For 10 crystals that contain antimony, the longitudinal speed of sound, elastic constant C33 and mean nearest-neighbour distance were calculated with PBE using Quantum ESPRESSO, and the results are given below.

| crystal | longitudinal speed of sound (km/s) | C33 (GPa) | mean nearest-neighbour distance (Å) |
|---|---|---|---|
| Li2TaSbO6 (R3) | 6.505 | 275 | 1.98 |
| InSb (wurtzite) | 3.354 | 74 | 2.87 |
| Li2TaSbO6 (R-3) | 6.696 | 276 | 1.98 |
| Al4SbAsP2 (R3m) | 6.072 | 137 | 2.44 |
| BaMg2Sb2 (P-3m1) | 3.963 | 65 | 3.04 |
| GaAlSb2 (P-4m2) | 4.313 | 75 | 2.69 |
| GaIn2Sb3 (P3m1) | 3.501 | 74 | 2.78 |
| GaSb (wurtzite) | 3.918 | 99 | 2.69 |
| BaIn2SbP (P6_3mc) | 3.585 | 68 | 2.90 |
| NaLaSbI (P4/mmm) | 3.442 | 60 | 3.24 |

Elastic constant C33 and mean nearest-neighbour distance tended to move in opposite directions: where the elastic constant C33 was higher, the mean nearest-neighbour distance was mostly smaller. At 276 GPa, Li2TaSbO6 (R-3) showed the highest elastic constant C33 of the table. NaLaSbI showed the lowest elastic constant C33, at 60 GPa.